Let's start with the table. It has 19 point defects in crystals that contain indium, and the maximum shift of a host atom and outward shift of the neighbours for each come from calculations with MACE-MPA-0 in MACE 0.3.16.

| crystal | crystal structure | defect | max. shift of a host atom (Å) | mean outward shift of neighbours (Å) |
|---|---|---|---|---|
| GaIn2P3 | P3m1 | Ga vacancy, cell of 23 atoms | 0.20 | -0.10 |
| GaInP2 | R-3m | In vacancy, cell of 27 atoms | 0.18 | 0.18 |
| InSb3Te3Se3 | – | Te-on-Se antisite (site 2 of 3), sheet, cell of 20 atoms | 0.04 | 0.02 |
| GaIn3O6 | R3 | In vacancy (site 2 of 3), cell of 39 atoms | 0.26 | 0.16 |
| AlGa3In2P6 | Cm | In vacancy (site 2 of 2), cell of 23 atoms | 0.23 | -0.21 |
| Al3InN4 | P3m1 | N vacancy (site 1 of 4), cell of 31 atoms | 0.07 | -0.03 |
| YScInN3 | Imm2 | Sc-on-Y antisite, cell of 30 atoms | 0.08 | -0.08 |
| AlInPt | half-Heusler | Al-on-Pt antisite, cell of 24 atoms | 0.18 | 0.09 |
| ScGa2InSe6 | P-3m1 | Ga-on-Sc antisite, cell of 40 atoms | 1.42 | 0.11 |
| In4SbP3 | I-42m | P-on-Sb antisite, cell of 32 atoms | 0.18 | -0.17 |
| GaInBP3 | P3m1 | Ga-on-P antisite (next to 3 B), cell of 24 atoms | 0.16 | 0.15 |
| InCuSe2 | I-42d | Se-on-In antisite, cell of 32 atoms | 0.21 | 0.06 |
| ScAl2InN4 | P3m1 | N vacancy (next to 3 Al and 1 Sc), cell of 31 atoms | 0.12 | -0.01 |
| In6P5N | C222 | In-on-P antisite (site 3 of 3), cell of 24 atoms | 0.15 | 0.13 |
| Ga3InCd2O8 | R-3m | Cd-on-Ga antisite, cell of 28 atoms | 0.25 | 0.20 |
| In2CdO4 | spinel | In-on-Cd antisite, cell of 28 atoms | 0.09 | -0.09 |
| MnIn2FeO6 | P-6m2 | O vacancy (next to 3 Mn), cell of 29 atoms | 0.12 | 0.10 |
| In3AsPN | P3m1 | P-on-N antisite, cell of 24 atoms | 0.25 | 0.25 |
| AlIn5P6 | P-4m2 | P vacancy (site 2 of 3), cell of 23 atoms | 0.29 | -0.25 |

For outward shift of the neighbours, the two ends are the P-on-N antisite in In3AsPN at 0.25 Å and the P vacancy in AlIn5P6 at -0.25 Å. Outward shift of the neighbours and maximum shift of a host atom don't seem to be connected in any clear way for these crystals. The 5 crystals that contain aluminium have a mean outward shift of the neighbours of -0.08 Å, and the rest have one of 0.07 Å.